Please find below the density and volume per atom of 11 crystals that contain titanium, which I calculated with PBEsol in the unnamed code. The column for mean atomic mass requires no calculation, since it follows from the formula.

```
crystal             density (g/cm³)  volume per atom (Å³)  mean atomic mass (u)
TiTe2 (P4/mmm)                  5.8                  29.1                   101
TiPd (P4/mmm)                   8.6                  14.9                    77
Ti2TeSe (P-3m1)                 6.7                  18.8                    76
TiGe (zinc blende)              4.2                  23.9                    60
BaTiO3 (P1)                     6.1                  12.7                    47
TiS (CsCl type)                 4.9                  13.6                    40
TiSi (Pm)                       4.3                  14.5                    38
TiAl3 (I4mm)                    3.4                  15.6                    32
Ti3O5 (Cmcm)                    4.1                  11.3                    28
TiO2 (I4_1/amd)                 3.9                  11.4                    27
TiH (rock salt)                 4.6                   8.9                    24
```

There is a general tendency for the volume per atom to be larger where the mean atomic mass is higher. This does not hold for BaTiO3 and TiAl3. The mean atomic mass of BaTiO3 is higher, at 47 u against 32 u, but its volume per atom is smaller, at 12.7 Å³ against 15.6 Å³. Another exception is TiPd, whose mean atomic mass of 77 u is higher than that of TiGe (60 u), while its volume per atom (14.9 Å³) is nonetheless smaller than the value for TiGe (23.9 Å³). Of the crystals in the table, 3 contain oxygen. Their mean volume per atom is 11.8 Å³, while that of the others is 17.4 Å³.